The table lists the electron affinity, minimum direct gap and ionisation energy of 8 films with (10-10) faces, as calculated with PBE+D3(BJ) in VASP. All calculations use crystal structures that had previously been relaxed with PBE.

```
crystal        crystal structure             film  electron affinity (eV)  minimum direct gap (eV)  ionisation energy (eV)
AlN(10-10)              P6_3/mmc            8.6 Å                     3.0                     1.77                     4.8
SiC(10-10)              wurtzite  5.4 Å, H-capped                     1.6                     3.48                     5.1
GaP(10-10)              wurtzite            6.7 Å                     3.8                     1.63                     5.3
AlAs(10-10)             wurtzite            7.0 Å                     3.8                     1.70                     5.4
MgZnO2(10-10)               R-3m            3.5 Å                     4.1                     1.38                     5.4
GaN(10-10)              wurtzite            5.6 Å                     3.9                     1.91                     5.7
ZnO(10-10)              wurtzite           11.4 Å                     4.9                     0.90                     5.8
CdS(10-10)              wurtzite           14.6 Å                     4.6                     1.36                     6.0
```

Crystals with a larger electron affinity tend to have a smaller minimum direct gap. The tendency does not hold for every pair. For GaN(10-10), the electron affinity is larger than for GaP(10-10) (3.9 eV and 3.8 eV), but the minimum direct gap is larger (1.91 eV and 1.63 eV). The minimum direct gap ranges from 0.90 eV for ZnO(10-10) to 3.48 eV for SiC(10-10).